Calculated band gap, density and mean nearest-neighbour distance of crystals of space group P4_12_12

In this exercise we examine 7 crystals of space group P4_12_12. The table reports their band gap, density and mean nearest-neighbour distance, each calculated with PBEsol as implemented in GPAW.

<table>
<tr><th>crystal</th><th>band gap (eV)</th><th>density (g/cm³)</th><th>mean nearest-neighbour distance (Å)</th></tr>
<tr><td>CO2</td><td>6.57</td><td>3.24</td><td>1.372</td></tr>
<tr><td>PbF2</td><td>4.09</td><td>7.66</td><td>2.311</td></tr>
<tr><td>TiO2</td><td>3.31</td><td>1.82</td><td>1.808</td></tr>
<tr><td>SnF2</td><td>3.08</td><td>4.95</td><td>2.107</td></tr>
<tr><td>CdP4</td><td>0.93</td><td>3.91</td><td>2.280</td></tr>
<tr><td>ZnP4</td><td>0.65</td><td>3.54</td><td>2.248</td></tr>
<tr><td>HgP4</td><td>0.50</td><td>5.25</td><td>2.282</td></tr>
</table>

A general tendency may be observed here: the higher the density, the larger, as a rule, the mean nearest-neighbour distance. One exception is CO2. Its density of 3.24 g/cm³ exceeds the 1.82 g/cm³ of TiO2, while its mean nearest-neighbour distance, at 1.372 Å, is smaller than that of TiO2, at 1.808 Å.

As a rule, PBEsol underestimates band gaps in comparison with measurement.